# Calculated values of formation energy and volume per atom for crystals that contain platinum

Calculations with PW91 in VASP were made for 7 crystals that contain platinum, and the formation energy and volume per atom obtained from them are listed below. The mean atomic mass was derived from the formula of each crystal rather than from the calculations.

\begin{tabular}{lrrrr}
\hline
crystal & structure & mean atomic mass (u) & formation energy (eV/atom) & volume per atom (Å³) \\
\hline
Zn4PtTe4Se & P4mm & 104.6 & -0.07 & 24.467 \\
PtAs2 & Pa-3 & 115.0 & -0.52 & 18.655 \\
Y2Zn2AuPt & P4mm & 116.8 & -0.68 & 20.170 \\
NaAlPt3 & P6/mmm & 127.0 & -0.61 & 17.658 \\
ZnPt3 & Cu3Au type & 162.7 & -0.31 & 15.284 \\
ZrPt3 & P6\_3/mmc & 169.1 & -1.03 & 16.691 \\
PdPt3 & P4/mmm & 172.9 & -0.02 & 15.623 \\
\hline
\end{tabular}

No clear relation between the formation energy and the volume per atom appeared in this table. The highest formation energy in the table was that of PdPt3, -0.02 eV/atom, and the lowest was that of ZrPt3, -1.03 eV/atom.